### Calculated maximum zone-centre phonon frequency without LO shift, band gap and formation energy of crystals of three elements

The following table gives calculated values of maximum zone-centre phonon frequency without LO shift, band gap and formation energy for 21 crystals of three elements. The calculations were carried out in the unnamed plane-wave code at the r2SCAN level. Unlike the other columns, the mean atomic mass was not calculated but derived from the formula of each crystal.

| crystal | mean atomic mass (u) | max. phonon at Γ, no LO shift (cm⁻¹) | band gap (eV) | formation energy (eV/atom) |
|---|---|---|---|---|
| Ti3SiN2 (Amm2) | 33 | 675.18 | 0.00 | -1.116 |
| KAsO2 (R-3m) | 37 | 445.71 | 0.64 | -1.042 |
| Mg2SnS3 (Immm) | 44 | 277.61 | 1.27 | -1.180 |
| ScTaO4 (P-4m2) | 48 | 689.75 | 3.07 | -3.340 |
| ScTaO4 (C2/c) | 48 | 821.83 | 4.27 | -3.435 |
| Sr6ZrO8 (Fm-3m) | 50 | 571.50 | 4.33 | -3.167 |
| ZnBeSe2 (Pmc2_1) | 58 | 518.07 | 2.98 | -0.870 |
| Al2SbAs (P-4m2) | 63 | 364.15 | 1.08 | -0.414 |
| TaVC2 (P4/mmm) | 64 | 687.19 | 0.00 | -0.616 |
| Al5Sb3As2 (Imm2) | 65 | 352.40 | 1.28 | -0.390 |
| MgHgS2 (I-42d) | 72 | 356.15 | 1.70 | -0.942 |
| KCd4P3 (R-3m) | 73 | 270.14 | 0.34 | -0.303 |
| Cd2SnS3 (P-3m1) | 73 | 260.73 | 0.29 | -0.629 |
| Zn5Cd2Se7 (R3m) | 79 | 239.96 | 1.32 | -0.799 |
| Zn5Te4Se (R3m) | 92 | 220.64 | 1.18 | -0.603 |
| In2NiAg (F-43m) | 99 | 150.58 | 0.00 | 0.205 |
| Zn3CdTe4 (Pmm2) | 102 | 183.52 | 1.53 | -0.557 |
| HfWC (P3m1) | 125 | 644.34 | 0.00 | -0.487 |
| HfAlW (P-6m2) | 130 | 237.08 | 0.00 | 0.142 |
| TiAgIr2 (P4/mmm) | 135 | 221.37 | 0.00 | -0.313 |
| PtRuW2 (Pmm2) | 166 | 198.38 | 0.00 | -0.090 |

The maximum zone-centre phonon frequency without LO shift spans a range from 150.58 cm⁻¹ for In2NiAg up to 821.83 cm⁻¹ for ScTaO4 (C2/c). Crystals with a higher mean atomic mass tend to have a lower maximum zone-centre phonon frequency without LO shift, although the trend is not strict. Not all crystals follow the trend, as HfWC and Mg2SnS3 show. The mean atomic mass is higher for HfWC (125 u versus 44 u), but the maximum zone-centre phonon frequency without LO shift of HfWC, 644.34 cm⁻¹, is higher than that of Mg2SnS3, 277.61 cm⁻¹. Although the mean atomic mass is almost identical for TaVC2 (64 u) and Al5Sb3As2 (65 u), their maximum zone-centre phonon frequency without LO shift differs markedly, at 687.19 cm⁻¹ against 352.40 cm⁻¹.